This table contains calculated values of formation energy, density and volume per atom for 12 crystals of space group Pmmm that contain platinum. All calculations were done in SIESTA using PBE. PBE usually gives volumes slightly larger than measured, and so densities slightly too low.

```
crystal     formation energy (eV/atom)  density (g/cm³)  volume per atom (Å³)
Fe2PdPt                         -0.178            12.26                13.988
NiPdPtRu                         0.143            13.72                13.956
FeNi2Pt                         -0.109            12.26                12.470
CoNiCuPt                         0.012            12.44                12.558
TiPtSi2                         -0.583             8.57                14.496
Zn4AuPd2Pt                      -0.510            12.12                14.837
Al6Cu5Pt                        -0.316             6.79                13.746
Fe2Ni4PdPt                      -0.122            10.84                12.406
NbPtSi2                         -0.486             9.60                14.877
Ti2TaPtSi4                      -0.420             8.04                15.081
CoNiPtRu                         0.094            13.22                12.997
MnNiPdPt                        -0.260            12.36                13.941
```

NiPdPtRu has the highest formation energy (0.143 eV/atom) and TiPtSi2 the lowest (-0.583 eV/atom). A higher formation energy usually goes together with a higher density in this table. One exception is Al6Cu5Pt. Its formation energy is higher than that of Zn4AuPd2Pt (-0.316 eV/atom against -0.510 eV/atom), but its density, 6.79 g/cm³, is lower than that of Zn4AuPd2Pt, 12.12 g/cm³.